This table covers 7 crystals of space group Cmcm. The columns give Fermi velocity and density of states near the Fermi level, calculated with PBE using VASP 6.6.1. Before these calculations, the structures had been relaxed with PBEsol. The formula of each crystal fixes its mean atomic mass. The calculations play no part in it.

| crystal | mean atomic mass (u) | mean Fermi velocity (×10⁵ m/s) | DOS within 0.2 eV of the Fermi level (states/eV per atom) |
|---|---|---|---|
| ScGe | 59 | 4.40 | 0.504 |
| ScSi | 37 | 4.30 | 0.519 |
| ZrCu | 77 | 2.44 | 0.927 |
| CaGa | 55 | 5.30 | 0.464 |
| WC | 98 | 7.07 | 0.426 |
| NbB | 52 | 6.01 | 0.234 |
| ZrNi | 75 | 3.09 | 0.708 |

The highest Fermi velocity belongs to WC. The lowest belongs to ZrCu. Sorting by the density of states near the Fermi level roughly sorts the crystals by the Fermi velocity in reverse. The tendency does not hold for WC and NbB. WC has a higher density of states near the Fermi level (0.426 states/eV per atom vs. 0.234 states/eV per atom). Its Fermi velocity is nonetheless higher (7.07 ×10⁵ m/s vs. 6.01 ×10⁵ m/s).